Values of band gaps for 8 crystals of space group P2/m are given below. They were calculated with SIESTA at the vdW-DF2 level. The geometries used here come from a prior PBE+D3(BJ) relaxation. The mean atomic mass is not a calculated result. It follows from the formula.

| crystal | mean atomic mass (u) | band gap (eV) |
|---|---|---|
| TiPtTe4 | 125.56 | 0.00 |
| AgBiH4O4 | 38.49 | 1.10 |
| AgAsH4O4 | 25.08 | 0.97 |
| AgSbH4O4 | 29.77 | 0.94 |
| YAgH4O4 | 26.48 | 1.71 |
| NbPtTe2Se2 | 116.85 | 0.00 |
| TaPtTe2Se2 | 131.53 | 0.00 |
| VPtTe2Se2 | 109.86 | 0.00 |

Down the group, with only one element changed, the band gap changes direction along the way: AgAsH4O4 0.97 eV, AgSbH4O4 0.94 eV, AgBiH4O4 1.10 eV. Crystals with a higher mean atomic mass mostly have a smaller band gap. An exception: AgBiH4O4 has a higher mean atomic mass than AgAsH4O4 (38.49 u against 25.08 u), yet its band gap of 1.10 eV is larger than the 0.97 eV of AgAsH4O4. Of the crystals listed, 4 contain tellurium. Their mean band gap is 0.00 eV, against 1.18 eV for the others.